**Density, elastic constant C44, Young's modulus and formation energy across crystals that contain aluminium, calculated values**

For 8 crystals that contain aluminium I calculated the density, elastic constant C44, Young's modulus and formation energy with SevenNet-l3i5 in SevenNet 0.13.0. The results are in the table that follows.

<table>
<tr><th>crystal</th><th>structure</th><th>density (g/cm³)</th><th>C44 (GPa)</th><th>Young's modulus (GPa)</th><th>formation energy (eV/atom)</th></tr>
<tr><td>Al3Cu3Ru2</td><td>P-6m2</td><td>6.70</td><td>6.40</td><td>55</td><td>-0.163</td></tr>
<tr><td>AlInAs2</td><td>P-4m2</td><td>4.56</td><td>31.58</td><td>67</td><td>-0.361</td></tr>
<tr><td>TiTaAl5Co</td><td>P4/mmm</td><td>5.77</td><td>41.16</td><td>75</td><td>-0.297</td></tr>
<tr><td>AlNO4</td><td>P3_221</td><td>2.71</td><td>46.52</td><td>95</td><td>-1.002</td></tr>
<tr><td>Al3P2N</td><td>I-4m2</td><td>2.66</td><td>64.63</td><td>114</td><td>-0.693</td></tr>
<tr><td>Al4Co3Pt</td><td>P4/mmm</td><td>8.07</td><td>82.39</td><td>164</td><td>-0.727</td></tr>
<tr><td>Lu2ScAlO6</td><td>R-3</td><td>7.47</td><td>59.30</td><td>200</td><td>-3.395</td></tr>
<tr><td>Nb2Al3C4</td><td>P6_3/mmc</td><td>5.09</td><td>96.61</td><td>241</td><td>-0.322</td></tr>
</table>

The elastic constant C44 ranges from 6.40 GPa for Al3Cu3Ru2 to 96.61 GPa for Nb2Al3C4. I see a tendency for the Young's modulus to follow the elastic constant C44: where the elastic constant C44 is higher, the Young's modulus is mostly higher too. An example against the trend: Al3P2N has a higher elastic constant C44 than Lu2ScAlO6, 64.63 GPa compared with 59.30 GPa, and still a lower Young's modulus, 114 GPa compared with 200 GPa.